This brief covers 13 phosphorus vacancies. For each, it gives maximum shift of a host atom and outward shift of the neighbours. The values come from SevenNet-l3i5 calculations run in SevenNet.

```
crystal,crystal structure,defect,max. shift of a host atom (Å),mean outward shift of neighbours (Å)
Al2AsP,R3m,"P vacancy, cell of 27 atoms",0.768,-0.293
Al4AsP3,Amm2,"P vacancy (site 1 of 2), cell of 31 atoms",0.629,-0.218
GaInP2,R3m,"P vacancy (next to 1 Ga and 3 In), cell of 27 atoms",0.470,-0.257
In2AsP,Pmm2,"P vacancy (site 3 of 3), cell of 23 atoms",1.044,-0.210
AlGa2P3,P3m1,"P vacancy (next to 3 Al and 1 Ga), cell of 23 atoms",0.374,-0.116
AlIn4P5,R3m,"P vacancy (site 3 of 5), cell of 29 atoms",0.157,-0.153
CsSbP2O8,P-3,"P vacancy, cell of 35 atoms",2.386,-0.618
Al2In3P5,R3m,"P vacancy (site 3 of 5), cell of 29 atoms",0.334,0.297
B6P,R-3m,"P vacancy, cell of 27 atoms",0.047,0.037
In3AsP2,P3m1,"P vacancy (site 2 of 2), cell of 23 atoms",0.228,-0.120
In3As2P,P3m1,"P vacancy, cell of 23 atoms",1.095,-0.379
Al6AsP5,P3m1,"P vacancy (site 2 of 5), cell of 35 atoms",0.690,-0.314
AlGa3P4,P3m1,"P vacancy (site 2 of 4), cell of 31 atoms",0.121,0.035
```

The trend is negative. A larger outward shift of the neighbours usually comes with a smaller maximum shift of a host atom. Not every pair fits. For the P vacancy in In2AsP, the outward shift of the neighbours is -0.210 Å, larger than the -0.257 Å of the P vacancy in GaInP2. Its maximum shift of a host atom of 1.044 Å is larger than the 0.470 Å of the P vacancy in GaInP2. No crystal here exceeds the P vacancy in Al2In3P5 in outward shift of the neighbours, at 0.297 Å. None falls below the P vacancy in CsSbP2O8, at -0.618 Å.